Using VASP at the PBE level, I obtained the mean nearest-neighbour distance, density, band gap and maximum atomic spin moment of 7 crystals that contain sulfur, as listed below.

```
crystal           mean nearest-neighbour distance (Å)  density (g/cm³)  band gap (eV)  max. spin moment of an atom (μB)
Ba2MnS3 (P-6)                                    2.58            3.207            0.2                              4.19
BaFe2S4 (I4/m)                                   2.35            4.049            0.5                              2.56
NbV2MoS8 (Pmmm)                                  2.35            4.061            0.0                              0.52
CoCuS2 (P-6m2)                                   2.18            4.700            0.0                              1.58
LaFeSO2 (P4/mmm)                                 2.22            5.955            0.0                              2.82
AgRuSO (R3m)                                     2.32            7.324            0.0                              0.95
Co3Sn2SeS (R3m)                                  2.33            7.668            0.0                              0.35
```

The mean nearest-neighbour distance is largest for Ba2MnS3, with 2.58 Å, and smallest for CoCuS2, with 2.18 Å. Crystals with a larger band gap mostly have a larger mean nearest-neighbour distance as well. One counterexample is BaFe2S4 compared with Ba2MnS3. Its band gap is larger (0.5 eV versus 0.2 eV), while its mean nearest-neighbour distance is smaller (2.35 Å versus 2.58 Å).

Band gaps calculated with PBE are usually smaller than measured ones.